For 11 crystals that contain arsenic I calculated the minimum direct gaps with HSE06, using VASP. The results are in the table below. The crystal structures were relaxed with r2SCAN before these calculations. I took the mean atomic mass straight from the formula, not from the calculations.

| crystal | mean atomic mass (u) | minimum direct gap (eV) |
|---|---|---|
| Ga2In4As3P3 (P3m1) | 76.4 | 0.8 |
| Os2As2O7 (Fd-3m) | 58.4 | 0.3 |
| GaAl3As4 (R3m) | 56.3 | 2.1 |
| AlGa2InAs4 (P-42m) | 72.6 | 1.3 |
| BAs (R-3m) | 42.9 | 2.9 |
| SrAsH (R3m) | 54.5 | 2.4 |
| Ga6As5P (P3m1) | 68.7 | 1.5 |
| AlInAs2 (I-42d) | 72.9 | 1.6 |
| KAs4IO6 (P6/mmm) | 46.8 | 4.1 |
| Al2CuAsSe2 (I-4m2) | 58.4 | 1.8 |
| Al2In3As3P2 (R3m) | 68.5 | 1.4 |

The largest minimum direct gap in the table belongs to KAs4IO6 (4.1 eV), the smallest to Os2As2O7 (0.3 eV). Where the mean atomic mass is higher, the minimum direct gap is usually smaller. One case against the trend: for AlInAs2 the mean atomic mass is 72.9 u and the minimum direct gap is 1.6 eV, for Os2As2O7 the mean atomic mass is 58.4 u and the minimum direct gap is 0.3 eV. The higher mean atomic mass here comes with the larger minimum direct gap.